The table below lists the surface energy and mean nearest-neighbour distance of 15 films that contain manganese, all calculated with PET-OMat-S in UPET 0.3.1.

```
crystal          crystal structure    film  surface energy (J/m²)  mean nearest-neighbour distance (Å)
Mn3Si(110)                   Fm-3m   5.9 Å                    2.3                                 2.43
Mn2Au5(100)                   C2/m  13.5 Å                    1.1                                 2.77
MnInCu4(10-10)              P6_3mc   8.4 Å                    1.2                                 2.55
MnP(001)                      Pnma   8.8 Å                    1.9                                 2.28
MnFeGe2(001)                  P2_1  14.1 Å                    1.4                                 2.40
MnFe5(100)                    P2/m   4.8 Å                    2.7                                 2.33
MnFe3(11-20)                 P-6m2   7.3 Å                    2.8                                 2.40
MnAlGe(001)                 P4/nmm   5.8 Å                    1.1                                 2.62
MnNi(10-10)                   R-3m   7.7 Å                    2.3                                 2.44
Mn3Ge(111)              Cu3Au type   4.1 Å                    1.7                                 2.53
MnGaNi2(100)                I4/mmm   5.7 Å                    1.8                                 2.47
Mn2Fe3(010)                   Fmmm   3.9 Å                    2.4                                 2.37
MnAl2ReSn2(001)              P-4m2  18.3 Å                    0.7                                 2.67
Mn2WSn(110)                Heusler   6.5 Å                    1.7                                 2.60
Mn2CdSi(110)                P4/mmm   7.7 Å                    1.1                                 2.52
```

The surface energy spans a range from 0.7 J/m² for MnAl2ReSn2(001) up to 2.8 J/m² for MnFe3(11-20). Crystals with a larger mean nearest-neighbour distance tend to have a lower surface energy, though the rule is not without exceptions. Exceptions exist, and MnFe3(11-20) and MnP(001) provide one. Although MnFe3(11-20) has the larger mean nearest-neighbour distance of the two, 2.40 Å against 2.28 Å, its surface energy of 2.8 J/m² is higher than that of MnP(001), 1.9 J/m². If we separate the 4 crystals that contain iron from the rest, the mean surface energy is 2.3 J/m² in the first group and 1.5 J/m² in the second.